## Computed surface energy and electron affinity across films that contain potassium

We calculate surface energy and electron affinity for 11 films that contain potassium with PBEsol, using VASP, and list them below.

```
crystal           crystal structure    film  surface energy (J/m²)  electron affinity (eV)
RbK2Cl3(110)                 I4/mmm  12.7 Å                    0.1                     1.2
K2SiF6(110)                   Fm-3m   8.6 Å                    0.2                     1.5
K2Na3Cl5(100)                I4/mmm   6.3 Å                    0.3                     1.8
KI(001)                   rock salt  17.5 Å                    0.1                     1.8
KLuF4(11-20)                   R-3m   5.8 Å                    0.3                     2.0
K4NiPtH4(110)                P4/mmm   8.5 Å                    0.2                     2.2
KSr2AsI2(11-20)               P-6m2   9.0 Å                    0.4                     2.4
KBrO3(11-20)                    R3m  14.8 Å                    0.2                     2.6
K2HfSb2S6(10-10)                P-3  17.6 Å                    0.4                     2.6
KCu3S2(100)                    C2/m  13.2 Å                    0.5                     3.2
KAgO2(010)                   P2_1/c   7.4 Å                    0.7                     3.8
```

The largest electron affinity belongs to KAgO2(010) (3.8 eV), the smallest to RbK2Cl3(110) (1.2 eV). Across the table, surface energies and electron affinities mostly rise together. Not every pair follows the rule. The surface energy of K2Na3Cl5(100) is higher than that of K4NiPtH4(110), 0.3 J/m² against 0.2 J/m², yet its electron affinity, 1.8 eV, is smaller than that of K4NiPtH4(110), 2.2 eV.